Calculated volume per atom and density for crystals of four elements

Listed below are 14 crystals of four elements together with their volume per atom and density, as obtained from calculations with optB88-vdW in CP2K. Mean atomic masses are also listed. They follow from the formula of each crystal rather than from the calculations.

```
crystal      structure  volume per atom (Å³)  density (g/cm³)  mean atomic mass (u)
SrPbAsI            R3m                35.895              5.7                 124.2
CsSnI2Br          Pmmm                44.942              4.3                 117.1
ScHfV2W2          Imm2                17.316             11.1                 115.5
W3MoTe2Se6       P-6m2                22.822              8.3                 114.7
GaTlTeS           Fmmm                27.960              6.4                 108.4
GaAuTeS           Fmmm                23.698              7.5                 106.6
Sc2GeSnTe5         R3m                31.673              5.4                 102.1
TiAlIrRu          P4mm                14.219             10.7                  92.0
Hf2NbMoC4          R3m                11.566             10.7                  74.2
GeSnSe2S2         P3m1                23.788              4.8                  68.9
LaYCF             P3m1                18.021              6.0                  64.7
V2Mo2Si5Ge3       Amm2                14.272              6.3                  54.3
Nb2Mo2CN3         P3m1                10.861              8.3                  54.0
HfTi3CN3           R3m                10.266              7.6                  47.0
```

The mean atomic mass and the volume per atom show a broad tendency to go together. Crystals with a higher mean atomic mass mostly also have a larger volume per atom. Against this tendency, ScHfV2W2 has a higher mean atomic mass than Sc2GeSnTe5 (115.5 u and 102.1 u) but a smaller volume per atom (17.316 Å³ and 31.673 Å³). The comparison between TiAlIrRu and LaYCF yields an additional exception, since TiAlIrRu combines the higher mean atomic mass (92.0 u versus 64.7 u) with a volume per atom that is smaller than that of LaYCF (14.219 Å³ versus 18.021 Å³). Of all crystals listed, CsSnI2Br shows the largest volume per atom (44.942 Å³). At the other end of the range stands HfTi3CN3, with 10.266 Å³.